Substitution energy, maximum gap near the Fermi level and change in volume per atom of point defects in crystals that contain silicon

Calculations with PBEsol in VASP 6.6.1 give the substitution energy, maximum gap near the Fermi level and change in volume per atom of the 12 point defects in crystals that contain silicon shown in the table.

| crystal | crystal structure | defect | substitution energy (eV) | max. gap near the Fermi level (eV) | change in volume (%) |
|---|---|---|---|---|---|
| RuSi | P2_13 | Ge-doped, cell of 32 atoms | 0.872 | 0.212 | 0.60 |
| SiGeSn2O8 | C2 | Sb-doped, cell of 24 atoms | 1.307 | 1.399 | 1.56 |
| Si3GeSn | Cm | Sb-doped, cell of 30 atoms | 0.630 | 0.434 | -0.10 |
| Li2SiO3 | Cmc2_1 | Ge-doped, cell of 36 atoms | 3.454 | 4.669 | 1.36 |
| Si5SnC6 | Cm | Al-doped, cell of 24 atoms | 1.381 | 1.842 | 1.15 |
| Y2Si2O7 | C2/m | Al-doped, cell of 33 atoms | 2.691 | 4.702 | 1.60 |
| Si5GeN8 | Cc | C-doped, cell of 28 atoms | 3.897 | 2.870 | 1.33 |
| Si3GeO8 | R-3 | Al-doped, cell of 24 atoms | 0.464 | 3.114 | 1.66 |
| Si3Ge3N8 | R-3m | C-doped, cell of 28 atoms | 3.690 | 0.811 | 1.05 |
| Si3N4 | P6_3/m | Ga-doped, cell of 28 atoms | 3.553 | 4.124 | 2.19 |
| SnSiO4 | C222_1 | Al-doped, cell of 24 atoms | -1.943 | 3.027 | 2.18 |
| SiO2 | P6_322 | Sb-doped, cell of 36 atoms | 6.488 | 3.255 | 2.62 |

- In general, the larger the maximum gap near the Fermi level, the larger the change in volume per atom, although the trend is not strict.
- An exception: Ge-doped Li2SiO3 has a larger maximum gap near the Fermi level than Al-doped SnSiO4 (4.669 eV and 3.027 eV), but the change in volume per atom of Ge-doped Li2SiO3, 1.36 %, is smaller than that of Al-doped SnSiO4, 2.18 %.
- The change in volume per atom ranges from -0.10 % for Sb-doped Si3GeSn to 2.62 % for Sb-doped SiO2.
- For the 6 entries that contain oxygen, the change in volume per atom averages 1.83 %. For all other entries it averages 1.04 %.

All defects are taken as neutral. Their energies are given for exchange of atoms with the pure elements.